For 10 crystals that contain indium, we calculated the basal-plane Drude plasma energy, product of resistivity and mean free path and minimum optical phonon frequency with r2SCAN in the unnamed plane-wave code, and the results are gathered in the table below.

| crystal | basal-plane Drude plasma energy (eV) | resistivity × mean free path (×10⁻¹⁶ Ω m²) | min. optical phonon at Γ (cm⁻¹) |
|---|---|---|---|
| InCu2Au (P4/mmm) | 8.7 | 8.43 | 56.8 |
| InCuAu2 (I4/mmm) | 8.8 | 8.51 | 64.9 |
| In2Cu (P4/mmm) | 8.0 | 9.46 | 67.6 |
| In2Co (P4/mmm) | 5.6 | 10.86 | 80.7 |
| InCuPd2 (P3m1) | 5.9 | 11.24 | 66.4 |
| InAg2Au (P-6m2) | 7.2 | 11.47 | 47.3 |
| InCu2Sb (P-6m2) | 7.3 | 11.85 | 105.7 |
| In2SbP (R-3m) | 6.4 | 12.31 | 77.4 |
| Zr3In (I4/mmm) | 4.3 | 14.14 | 123.8 |
| InAuPd2 (P4/mmm) | 3.6 | 24.40 | 94.9 |

Among these crystals, InAuPd2 has the largest product of resistivity and mean free path, at 24.40 ×10⁻¹⁶ Ω m², and InCu2Au the smallest product of resistivity and mean free path, at 8.43 ×10⁻¹⁶ Ω m². Crystals with a larger product of resistivity and mean free path mostly have a lower basal-plane Drude plasma energy, although this is a tendency rather than a strict rule. An exception appears with InCu2Sb and In2Co. The basal-plane Drude plasma energy of InCu2Sb is higher (7.3 eV, against 5.6 eV for In2Co), even though InCu2Sb has the larger product of resistivity and mean free path (11.85 ×10⁻¹⁶ Ω m², against 10.86 ×10⁻¹⁶ Ω m²).